Computed band gap and mean nearest-neighbour distance for crystals that contain zinc

For this numerical experiment the band gap and mean nearest-neighbour distance of 10 crystals that contain zinc were calculated with PBE, using Quantum ESPRESSO 7.5, and the results are collected in the following table.

| crystal | structure | band gap (eV) | mean nearest-neighbour distance (Å) |
|---|---|---|---|
| ZnBe5O6 | P31m | 4.952 | 1.68 |
| ZnGeN2 | R3m | 0.000 | 1.89 |
| ZnGeN2 | P3m1 | 0.000 | 1.89 |
| ZnNi2O4 | spinel | 0.000 | 1.97 |
| La2ZnNiO6 | R-3 | 1.015 | 2.03 |
| Zn4CdS5 | R3m | 1.515 | 2.37 |
| Zn4TeS3 | P-43m | 1.209 | 2.42 |
| Cs2Zn3N2O | P6/mmm | 0.000 | 2.48 |
| MgZnTe2 | P-4m2 | 1.491 | 2.72 |
| Ti2Zn | I4/mmm | 0.000 | 2.82 |

Comparing the band gap with the mean nearest-neighbour distance, we find no consistent pattern in these data.